This table holds calculated values for 14 crystals of four elements. It gives their net spin moments per atom. PBEsol in GPAW 26.7.0 was used. Relaxation of the structures was done earlier, with PBE. The column for mean atomic mass follows directly from each formula.

| crystal | structure | net moment per atom (μB) | mean atomic mass (u) |
|---|---|---|---|
| MgFeS2O8 | C2/m | 0.333 | 22.7 |
| MnFeS2O8 | C2/m | 0.750 | 25.2 |
| Li2Fe3TeO8 | P6_3mc | 0.887 | 31.2 |
| ZrTi2MoO8 | C222 | 0.160 | 34.2 |
| Li4Fe3MoP4 | Amm2 | 0.231 | 34.6 |
| ZnCr4CdS8 | F-43m | 0.857 | 45.9 |
| FeCoSiGe | P2_1 | 0.258 | 53.9 |
| VGeSnC | P-4m2 | 0.238 | 63.6 |
| Co2Cu2SbAs | P4mm | 0.005 | 73.6 |
| MnHg2ReO6 | Fm-3m | 0.390 | 73.8 |
| LaMnFeGe2 | I-4m2 | 0.517 | 79.0 |
| BaFeHgAs2 | I-4m2 | 0.000 | 108.7 |
| In2Co2AgAu | P-6m2 | 0.469 | 108.7 |
| Fe3Pt3Sb2As | P-6 | 0.910 | 119.0 |

The net spin moment per atom is largest for Fe3Pt3Sb2As (0.910 μB) and smallest for BaFeHgAs2 (0.000 μB). The mean atomic mass and the net spin moment per atom show no clear relation in this table. Compare Co2Cu2SbAs (mean atomic mass 73.6 u) with MnHg2ReO6 (mean atomic mass 73.8 u). The mean atomic mass is nearly the same. The net spin moment per atom is not: 0.005 μB against 0.390 μB. The mean net spin moment per atom is 0.647 μB for the crystals that contain sulfur. There are 3 of them. The mean for all other crystals is 0.370 μB.